**Results for films with (001) faces: work function, surface energy and density of states near the Fermi level**

We calculated the work function, surface energy and density of states near the Fermi level of 15 films with (001) faces with PBEsol, using GPAW, and collected the results in this table.

```
crystal	crystal structure	film	work function (eV)	surface energy (J/m²)	DOS within 0.2 eV of the Fermi level (states/eV per atom)
CuAu2(001)	C2/c	4.6 Å	5.3	1.1	0.328
MgNiTe4(001)	P2_1/c	6.7 Å	4.8	0.3	0.345
AlMoB(001)	Cmcm	10.8 Å	4.4	3.1	0.415
Al3Rh2Ir(001)	C2/m	6.3 Å	5.0	2.1	0.499
AuSn2(001)	I4/mmm	6.5 Å	4.5	0.4	0.506
MnCu2Sn(001)	Cmcm	6.5 Å	4.5	1.2	0.546
CaAg(001)	Cmcm	18.3 Å	3.1	0.8	0.556
WMoC(001)	P2_1/c	12.1 Å	4.3	3.5	0.578
CaZnAg(001)	C2/m	10.6 Å	3.0	0.7	0.588
Fe2C(001)	Pnnm	7.0 Å	4.6	3.0	0.871
NaMoF6(001)	Fm-3m	8.3 Å	5.5	0.1	0.941
Nb2VSi6(001)	C222	6.5 Å	4.0	2.4	0.962
CoPd(001)	C2/m	4.4 Å	5.0	2.1	1.233
RhRu2(001)	Cmcm	8.5 Å	5.2	2.8	1.261
AuPd2(001)	Cmcm	7.9 Å	5.3	1.7	1.311
```

There is no clear connection between the density of states near the Fermi level and the surface energy for these crystals. With a density of states near the Fermi level of 0.499 states/eV per atom for Al3Rh2Ir(001) and 0.506 states/eV per atom for AuSn2(001), the two are almost level, yet their values of surface energy differ clearly, at 2.1 J/m² and 0.4 J/m². The density of states near the Fermi level ranges from 0.328 states/eV per atom for CuAu2(001) up to 1.311 states/eV per atom for AuPd2(001).